### Mean nearest-neighbour distances calculated for crystals of space group Cmmm

The table contains 15 crystals of space group Cmmm together with their mean nearest-neighbour distances, which were calculated with SevenNet-0 in SevenNet. The mean atomic mass in the table was not a result of the calculations but followed directly from the formula of each crystal.

```
crystal     mean atomic mass (u)  mean nearest-neighbour distance (Å)
CdSn2Pb3S6                 96.98                                 2.82
VW                        117.39                                 2.64
Fe7NiPt8                  125.64                                 2.64
Na2ScTe2F                  60.86                                 2.63
CaZn2Cu3                   60.25                                 2.60
MnFeNi6                    57.87                                 2.49
Co3Cu2Pt                   83.16                                 2.46
Hf4CN                     123.33                                 2.26
HfTi3N4                    47.26                                 2.16
HfTiN                      80.12                                 2.15
VSnO4                      38.94                                 1.98
NbAlO4                     30.65                                 1.96
BaSrO4                     48.16                                 1.90
MnSiO4                     24.50                                 1.82
Si3GeO8                    23.74                                 1.79
```

- When the crystals were compared, those with a larger mean nearest-neighbour distance mostly also had a higher mean atomic mass.
- The trend was broken by Na2ScTe2F and Hf4CN: although the mean nearest-neighbour distance of Na2ScTe2F (2.63 Å) was larger than that of Hf4CN (2.26 Å), its mean atomic mass (60.86 u) was lower than that of Hf4CN (123.33 u).
- For Fe7NiPt8 and Na2ScTe2F, the mean nearest-neighbour distance was nearly equal, 2.64 Å against 2.63 Å, yet the mean atomic mass differed clearly, 125.64 u against 60.86 u.
- The mean nearest-neighbour distance ranged from 1.79 Å for Si3GeO8 to 2.82 Å for CdSn2Pb3S6.